Listed below are 19 crystals of three elements together with their density, volume per atom and density of states near the Fermi level. The values come from PBEsol calculations performed in the unnamed code.

```
crystal    structure  density (g/cm³)  volume per atom (Å³)  DOS within 0.2 eV of the Fermi level (states/eV per atom)
NdSmMg2      Heusler             4.87                 29.26                                                       4.09
PrGa3Pt        I-4m2             9.82                 18.45                                                       1.86
TiAgRu2        I-4m2            10.30                 14.43                                                       1.01
Ti2AlRu      Heusler             6.24                 14.88                                                       0.93
HfMnGe         P-62m            10.94                 15.49                                                       0.87
W2SiC           Pmm2            13.12                 12.91                                                       0.49
Co3PdSi4          R3             7.23                 11.36                                                       0.42
Ni3Cu3Sn2       R-3m             9.60                 13.07                                                       0.41
TiMoC2        P4/mmm             7.00                  9.95                                                       0.40
In4NiAu       P4/mmm             9.37                 21.11                                                       0.37
CaPd2P2       I4/mmm             6.43                 16.27                                                       0.36
LaYAl6         P-6m2             3.96                 20.44                                                       0.33
Zr2TaGe6        C222             8.70                 16.95                                                       0.30
Ti3MoC4       I4/mmm             6.04                  9.89                                                       0.30
Ag5AuSn2          Pm            11.10                 18.21                                                       0.26
CoNi3Si4          Pm             6.16                 11.71                                                       0.26
Cu2AuSn         Amm2            11.75                 15.64                                                       0.26
PdPtSi2       P2_1/m            10.09                 14.72                                                       0.23
BaB2H2         P-3m1             4.90                 10.90                                                       0.06
```

The volumes per atom range from 9.89 Å³ for Ti3MoC4 to 29.26 Å³ for NdSmMg2. Within this table, knowing the volume per atom of a crystal gives little indication of its density of states near the Fermi level. Splitting the table by whether the crystals contain carbon gives mean volumes per atom of 10.92 Å³ for those 3 and 16.43 Å³ for the rest.